## Computed defect formation energy and density of states near the Fermi level for a set of point defects in crystals that contain silver

Calculated values of defect formation energy and density of states near the Fermi level are given for 10 point defects in crystals that contain silver. All calculations were carried out in Quantum ESPRESSO at the PBE level.

```
crystal     crystal structure                               defect  defect formation energy (eV)  DOS within 0.4 eV of the Fermi level (states/eV per atom)
Ag5Pb2O6                P-31m     H interstitial, cell of 27 atoms                          -0.2                                                        0.1
Mg2CuAgSb2                R3m         Ag vacancy, cell of 23 atoms                           0.1                                                        0.2
AgAu                     R-3m  Au-on-Ag antisite, cell of 32 atoms                          -0.1                                                        0.3
Ag3Sb                    Pmm2         Sb vacancy, cell of 31 atoms                           0.3                                                        0.3
Al3Ag                     P-1    Ag interstitial, cell of 33 atoms                           2.0                                                        0.3
In2Ag4SnSb               Pmm2  Sb-on-Sn antisite, cell of 32 atoms                           0.1                                                        0.4
In2Ag                  I4/mcm  In-on-Ag antisite, cell of 24 atoms                           0.4                                                        0.4
SrAg2                    Imma         Ag vacancy, cell of 23 atoms                           0.7                                                        0.4
CaAg                     Cmcm         Ca vacancy, cell of 23 atoms                           1.9                                                        0.5
Ti2Ag                  I4/mmm         Ti vacancy, cell of 26 atoms                           2.3                                                        0.9
```

- A broad positive relation between density of states near the Fermi level and defect formation energy is observed: a higher density of states near the Fermi level mostly goes with a higher defect formation energy.
- This does not hold for the Sb-on-Sn antisite in In2Ag4SnSb compared with the Ag interstitial in Al3Ag. With a higher density of states near the Fermi level, 0.4 states/eV per atom versus 0.3 states/eV per atom, the Sb-on-Sn antisite in In2Ag4SnSb nonetheless has a lower defect formation energy, 0.1 eV versus 2.0 eV.
- Of the crystals listed, the Ti vacancy in Ti2Ag has the highest density of states near the Fermi level, 0.9 states/eV per atom, and the H interstitial in Ag5Pb2O6 has the lowest density of states near the Fermi level, 0.1 states/eV per atom.